Table of volume per atom, maximum atomic spin moment and density for crystals of three elements

This table reports the volume per atom, maximum atomic spin moment and density of 8 crystals of three elements, calculated with PBE using GPAW.

```
crystal               volume per atom (Å³)  max. spin moment of an atom (μB)  density (g/cm³)
Co5Ag6Au (P3m1)                     15.168                               1.9            10.39
CoRu2Sn (Heusler)                   14.857                               2.0            10.61
VNiAs (half-Heusler)                14.836                               1.7             6.89
FeHSe2 (Pnnm)                       14.363                               0.8             6.21
MnRh2Si (Heusler)                   13.509                               3.6             8.88
Mn2P2O7 (C2/m)                      11.935                               4.4             3.59
AlCo2Ni (Pmmm)                      11.478                               1.2             7.36
MgMn4O8 (F-43m)                     10.714                               2.4             4.44
```

Crystals with a higher density tend to have a larger volume per atom as well. An exception is MnRh2Si: its density (8.88 g/cm³) is higher than that of VNiAs (6.89 g/cm³), yet its volume per atom, 13.509 Å³, is smaller than that of VNiAs (14.836 Å³). AlCo2Ni and FeHSe2 provide a further exception: with 7.36 g/cm³, the density of AlCo2Ni is higher than the 6.21 g/cm³ of FeHSe2, while the volume per atom of AlCo2Ni, at 11.478 Å³, is smaller than that of FeHSe2 (14.363 Å³). All densities here are computed as the mean atomic mass over the volume per atom. Masses are in u and volumes in Å³, so a factor of 1.6605 converts the quotient to g/cm³.